Table of calculated formation energy, effective electron mass and minimum direct gap: crystals of space group P4/mmm

This memo collects calculated formation energy, effective electron mass and minimum direct gap for 6 crystals of space group P4/mmm. The calculations were run with PBEsol in GPAW 26.7.0. The mean atomic mass in the table is not a result of the calculations. It follows directly from the formula.

```
crystal     formation energy (eV/atom)  electron mass (mₑ)  minimum direct gap (eV)  mean atomic mass (u)
BaCaTi2O6                       −3.172                0.55                     2.10                  36.9
Ca2ZrSnO6                       −2.703                0.33                     3.16                  38.6
Mg2ZrHfO6                       −2.594                0.24                     1.11                  41.4
Rb2CdPbF6                       −2.409                0.55                     3.33                  60.5
Ti2SnPb3O9                      −2.036                0.69                     1.71                  65.3
YH2F                            −1.504                0.77                     2.36                  27.5
```

The highest formation energy in the table belongs to YH2F (−1.504 eV/atom), and the lowest belongs to BaCaTi2O6 (−3.172 eV/atom). The formation energy and the effective electron mass mostly move in the same direction. A crystal with a higher formation energy usually also has a larger effective electron mass. Compare Mg2ZrHfO6 and BaCaTi2O6: the formation energy is higher for Mg2ZrHfO6 (−2.594 eV/atom as opposed to −3.172 eV/atom), yet the effective electron mass of Mg2ZrHfO6 is smaller, at 0.24 mₑ against 0.55 mₑ.